For this part of the work we calculated the effective hole mass and band gap of 7 crystals of space group Cm, using mBJ as implemented in VASP 6.6.1, and the results are collected in the table below. We took the crystal structures as relaxed earlier with r2SCAN.

| crystal | hole mass (mₑ) | band gap (eV) |
|---|---|---|
| MgZnTe2 | 0.460 | 2.8 |
| Sc2AlGaS6 | 1.306 | 1.4 |
| NaLiY2Te4 | 0.385 | 1.3 |
| AlIn3O6 | 1.592 | 2.9 |
| Sc5InN6 | 0.572 | 2.1 |
| Ga3InN4 | 0.655 | 2.0 |
| MgZrS3 | 1.466 | 0.9 |

Of all the entries, AlIn3O6 shows the largest band gap, namely 2.9 eV, and MgZrS3 the smallest, namely 0.9 eV. We see no clear relation between the effective hole mass and the band gap in this table. The mean band gap of the 3 crystals that contain indium is 2.3 eV. The crystals that remain have a mean band gap of 1.6 eV.